## Calculated formation energy, band gap and mean nearest-neighbour distance of crystals that contain magnesium

In SIESTA, with PBE, the formation energy, band gap and mean nearest-neighbour distance were calculated for 9 crystals that contain magnesium, and the table reports the results. From the formula alone follows the mean atomic mass, which is therefore not a calculated quantity.

| crystal | formation energy (eV/atom) | mean atomic mass (u) | band gap (eV) | mean nearest-neighbour distance (Å) |
|---|---|---|---|---|
| Ca3MgO4 (Pm-3m) | −2.92 | 26.1 | 3.220 | 2.3690 |
| MgSc4ZnN4F4 (F-43m) | −2.27 | 28.7 | 1.877 | 2.0724 |
| MgSe (NiAs type) | −1.29 | 51.6 | 2.189 | 2.7807 |
| MgHfP2 (R-3m) | −0.93 | 66.2 | 0.000 | 2.6525 |
| Ca6MgAu (C2/m) | −0.18 | 57.7 | 0.000 | 3.1958 |
| Ba2Ca2Li3MgZn4 (Pm) | −0.10 | 55.1 | 0.000 | 3.0091 |
| Mg5Pb (R32) | −0.03 | 54.8 | 0.000 | 3.2159 |
| LaMg2 (Cmcm) | −0.02 | 62.5 | 0.000 | 3.3508 |
| MgZn2Hg (Heusler) | 0.03 | 88.9 | 0.000 | 2.8370 |

At 3.3508 Å, the mean nearest-neighbour distance of LaMg2 is the largest in the set. That of MgSc4ZnN4F4, 2.0724 Å, is the smallest. Where the mean nearest-neighbour distance is larger, the formation energy is usually higher too. An exception is Ca6MgAu against MgZn2Hg: Ca6MgAu has the larger mean nearest-neighbour distance of the two (3.1958 Å against 2.8370 Å), yet its formation energy of −0.18 eV/atom is lower than that of MgZn2Hg (0.03 eV/atom).

With PBE, calculated band gaps usually come out smaller than measured values.